Unnamed-code calculations with HSE06 supplied the band gaps of the 20 crystals that contain cadmium tabulated below. Structural relaxation preceded these calculations and was done with r2SCAN. Being fixed by the formula, the mean atomic mass is listed for reference and was not calculated.

| crystal | mean atomic mass (u) | band gap (eV) |
|---|---|---|
| In2CdF4 (I4/mmm) | 59.72 | 3.28 |
| CdCu2SiSe4 (Ama2) | 72.93 | 0.00 |
| Cd2Pb2Te3Se (P3m1) | 137.62 | 1.83 |
| AlCd2AgTe4 (Pm) | 108.76 | 1.05 |
| Cd4SnTe2S3 (I4mm) | 91.97 | 0.00 |
| HfIn2CdO6 (P-6m2) | 61.65 | 0.00 |
| CdCu2SiS4 (Aem2) | 49.48 | 0.00 |
| MnCd3Se4 (Pmm2) | 88.51 | 1.79 |
| MnCd3Te4 (Pmm2) | 112.82 | 1.88 |
| Cd3Se2S (C2/m) | 87.87 | 0.61 |
| AlCd2AgTe4 (Amm2) | 108.76 | 1.05 |
| Cd6SeS5 (P3m1) | 76.14 | 1.77 |
| CdH2 (fluorite) | 38.14 | 0.00 |
| CdO (P4_2/mnm) | 64.20 | 1.13 |
| MgCd5S6 (Cm) | 64.89 | 2.44 |
| ZnCdO2 (Pmn2_1) | 52.45 | 1.61 |
| Cd3P2 (Ia-3) | 79.84 | 0.75 |
| CdSnO3 (R32) | 55.82 | 2.16 |
| ZnCdTe2 (P3m1) | 108.25 | 1.66 |
| CdZnS2 (R3m) | 60.48 | 2.39 |

Across these crystals, band gaps and mean atomic masses vary without evident connection.

Whether each of these crystals can actually be made is not shown by such calculations. Some of them exist only on paper.